# Data on films with (100) faces: density of states near the Fermi level and mean nearest-neighbour distance

The table below lists the density of states near the Fermi level and mean nearest-neighbour distance of 12 films with (100) faces, calculated with PBEsol in Quantum ESPRESSO 7.5.

```
crystal	crystal structure	film	DOS within 0.2 eV of the Fermi level (states/eV per atom)	mean nearest-neighbour distance (Å)
Co2NiSi6(100)	Immm	5.7 Å	0.474	2.2847
SrAuSi3(100)	I4mm	6.6 Å	0.481	2.6306
CaPd2Ge2(100)	I4/mmm	8.5 Å	0.539	2.5698
Li4Mg(100)	C2/m	6.8 Å	0.568	2.8835
PtBi2(100)	I4/mmm	6.8 Å	0.571	2.7754
Ir2SeO3(100)	–	9 Å, Se at the surface	0.594	2.0167
Mn2AlB2(100)	Cmmm	8.6 Å	0.624	1.9964
NbRuO4(100)	Cmmm	13.0 Å	0.709	1.9419
ZrCo2Si2(100)	I4/mmm	3.7 Å	0.896	2.3017
Zr2N(100)	rutile	10.7 Å	0.898	2.2232
CaLi2(100)	I4/mmm	5.7 Å	0.993	3.2147
TiCd(100)	P4/nmm	7.2 Å	1.324	2.7485
```

In this set of crystals, the mean nearest-neighbour distance does not follow the density of states near the Fermi level in any clear way.